Below are calculated maximum gap near the Fermi level and maximum shift of a host atom for 9 point defects in crystals that contain silicon. The method throughout is PBE, and the code is GPAW 26.7.0.

| crystal | crystal structure | defect | max. gap near the Fermi level (eV) | max. shift of a host atom (Å) |
|---|---|---|---|---|
| Si5Ge7 | Cm | H interstitial, cell of 25 atoms | 0.2 | 0.525 |
| Si7Ge | R3m | Si vacancy (site 5 of 7), cell of 31 atoms | 0.2 | 0.828 |
| TiSiC2 | R3m | Ti vacancy, cell of 27 atoms | 0.3 | 0.209 |
| SiPbC2 | P-4m2 | Pb interstitial, cell of 33 atoms | 0.4 | 2.368 |
| Si5Ge | P2/m | H interstitial, cell of 25 atoms | 0.4 | 0.445 |
| Si | I4_1/amd | Si interstitial, +1% biaxial strain in the (001) plane, cell of 33 atoms | 0.5 | 0.109 |
| ZnSiCl6 | R-3 | Si-on-Zn antisite, cell of 32 atoms | 1.7 | 0.071 |
| SiC | wurtzite | Si-on-C antisite, +1.5% biaxial strain in the (0001) plane, cell of 36 atoms | 1.8 | 0.263 |
| SiO2 | I-4 | O interstitial, cell of 37 atoms | 4.5 | 1.074 |

Plotting the maximum gap near the Fermi level against the maximum shift of a host atom for this set gives no clear pattern. The 3 crystals that contain germanium have a mean maximum gap near the Fermi level of 0.3 eV. The others average 1.5 eV.